### Defect formation energy and gap between filled and empty levels for a set of point defects in crystals that contain aluminium

Using PBE in VASP 6.6.1, we obtained the defect formation energy and gap between filled and empty levels of 7 point defects in crystals that contain aluminium. The table shows them.

| crystal | crystal structure | defect | defect formation energy (eV) | gap between filled and empty levels (eV) |
|---|---|---|---|---|
| Al3InO6 | R3 | Al-on-In antisite, cell of 40 atoms | -3.5 | 3.7 |
| AlCuSeS | Cm | S-on-Se antisite, −2.25% biaxial strain in the (11-20) plane, cell of 36 atoms | -0.2 | 0.1 |
| Al2AsP | P-4m2 | As-on-P antisite, cell of 32 atoms | 0.3 | 1.3 |
| AlGa4InSb6 | P3m1 | Sb-on-Ga antisite (site 4 of 4), cell of 36 atoms | 1.5 | 0.0 |
| AlGaInN3 | P3m1 | In-on-Ga antisite, −1.5% biaxial strain in the (0001) plane, cell of 24 atoms | 1.5 | 0.7 |
| AlSb | wurtzite | Sb vacancy, +1% biaxial strain in the (0001) plane, cell of 35 atoms | 3.2 | 0.0 |
| Sc3AlN4 | Pm-3m | N vacancy (next to 6 Sc), cell of 31 atoms | 3.7 | 0.0 |

A trend links the two properties. When the defect formation energy is higher, the gap between filled and empty levels is usually smaller. Compare the As-on-P antisite in Al2AsP with the S-on-Se antisite in AlCuSeS. The defect formation energy of the As-on-P antisite in Al2AsP is higher, at 0.3 eV against -0.2 eV. But its gap between filled and empty levels is larger, at 1.3 eV against 0.1 eV.

Defect energies are for neutral defects, with atoms exchanged with the pure elements.